The following table gives calculated values of the maximum zone-centre phonon frequency without LO shift, elastic constant C12 and elastic constant C44 for 13 crystals of space group P4/mbm. All calculations were carried out with PET-OMat-S in UPET.

| crystal | max. phonon at Γ, no LO shift (cm⁻¹) | C12 (GPa) | C44 (GPa) |
|---|---|---|---|
| Ti2CrB2 | 717 | 114.7 | 182.59 |
| Zr2CrB2 | 649 | 128.0 | 137.53 |
| Hf2TaSi2 | 444 | 100.1 | 122.79 |
| Zr2TaSi2 | 429 | 93.3 | 107.97 |
| Y2TiGe2 | 210 | 46.0 | 71.97 |
| Lu2AgGe2 | 235 | 64.3 | 66.12 |
| ReMoO6 | 1009 | 137.2 | 65.49 |
| Sc2Al2Sn | 373 | 91.8 | 56.66 |
| CaY2Ge2 | 218 | 42.8 | 46.25 |
| Sc2Ag2Sn | 228 | 62.9 | 45.54 |
| Ga5Mo2 | 264 | 287.6 | 44.84 |
| Sc2Pd2Pb | 224 | 81.1 | 36.90 |
| La2Ni2Sn | 146 | 57.9 | 27.56 |

The highest maximum zone-centre phonon frequency without LO shift in the table was that of ReMoO6, 1009 cm⁻¹, and the lowest was that of La2Ni2Sn, 146 cm⁻¹. As a tendency, the elastic constant C12 increased along with the maximum zone-centre phonon frequency without LO shift across the table.

An exception was found in Ti2CrB2 and Ga5Mo2. Although the maximum zone-centre phonon frequency without LO shift was higher for Ti2CrB2 (717 cm⁻¹) than for Ga5Mo2 (264 cm⁻¹), the elastic constant C12 of Ti2CrB2 was lower: 114.7 GPa against 287.6 GPa. The 3 crystals that contain germanium had a mean maximum zone-centre phonon frequency without LO shift of 221 cm⁻¹, the others one of 448 cm⁻¹.